### Point defects in crystals that contain oxygen: substitution energy and distance to the site's neighbours

The table below lists substitution energy and distance to the site's neighbours for 9 point defects in crystals that contain oxygen. All values were calculated with WC in SIESTA.

| crystal | crystal structure | defect | substitution energy (eV) | mean distance to neighbours (Å) |
|---|---|---|---|---|
| MgZnO2 | R-3m | Cl-doped, +2.4% biaxial strain in the (0001) plane, cell of 28 atoms | 4.784 | 2.4160 |
| PbO2 | P4_2/mnm | C-doped, cell of 24 atoms | 6.584 | 2.3011 |
| SrTiO3 | I4/mcm | Sc-doped, cell of 40 atoms | 1.710 | 2.0412 |
| SnO2 | P4_2/mnm | Bi-doped, +3% biaxial strain in the (001) plane, cell of 24 atoms | 2.441 | 2.2137 |
| WMoO6 | P4mm | Cr-doped, cell of 32 atoms | 2.115 | 1.7678 |
| ZnCdO2 | R3m | Cl-doped, cell of 28 atoms | 1.232 | 2.5235 |
| Cu2O | Pn-3m | N-doped, cell of 24 atoms | 2.158 | 1.7983 |
| HfTi3O8 | Cmmm | Nb-doped, cell of 24 atoms | 1.655 | 1.9944 |
| LaYNb2O8 | C2 | Mo-doped, cell of 24 atoms | 3.201 | 1.8853 |

The distance to the site's neighbours of Cl-doped ZnCdO2 is the largest here, 2.5235 Å. The distance to the site's neighbours of Cr-doped WMoO6 is the smallest, 1.7678 Å. In this set, the substitution energy doesn't follow the distance to the site's neighbours in any clear direction.

The defects are neutral. Their energies are for atoms exchanged with the pure elements.